Crystals of three elements: calculated net spin moments per atom

For this exercise we took 17 crystals of three elements and calculated their net spin moments per atom with r2SCAN, using VASP 6.6.1. The results are in the table. Before these calculations, the crystal structures had been relaxed with PBE+U. The mean atomic mass depended only on the formula, so it was not part of the calculated results.

| crystal | mean atomic mass (u) | net moment per atom (μB) |
|---|---|---|
| TaFeO4 (I4_1md) | 50 | 0.000 |
| Co5CuO8 (R-3m) | 35 | 0.000 |
| CrIr3O6 (Cmmm) | 72 | 0.000 |
| Li6MnO4 (P4_2/nmc) | 15 | 0.455 |
| VOF (P2_1) | 29 | 0.667 |
| Mg3Fe9O16 (C222) | 30 | 0.148 |
| V2RhO5 (Cmcm) | 36 | 0.380 |
| V4Cr2O11 (C2/m) | 28 | 0.588 |
| FeSeO4 (Cmcm) | 33 | 0.000 |
| K3CrF7 (P4/mbm) | 27 | 0.182 |
| Na2Fe2F7 (Imm2) | 26 | 0.046 |
| Al2CoO4 (spinel) | 25 | 0.000 |
| Mn6BiO8 (Fm-3m) | 44 | 1.800 |
| Cr3AsO7 (R3m) | 31 | 0.818 |
| Li4VF7 (F-43m) | 18 | 0.000 |
| Mn5CoO8 (C2/m) | 33 | 0.141 |
| VBi2O5 (Cmc2_1) | 69 | 0.001 |

We looked for a trend between the mean atomic mass and the net spin moment per atom and did not find one in this table. The mean net spin moment per atom was 0.799 μB for the 3 crystals that contain manganese and 0.202 μB for all the others.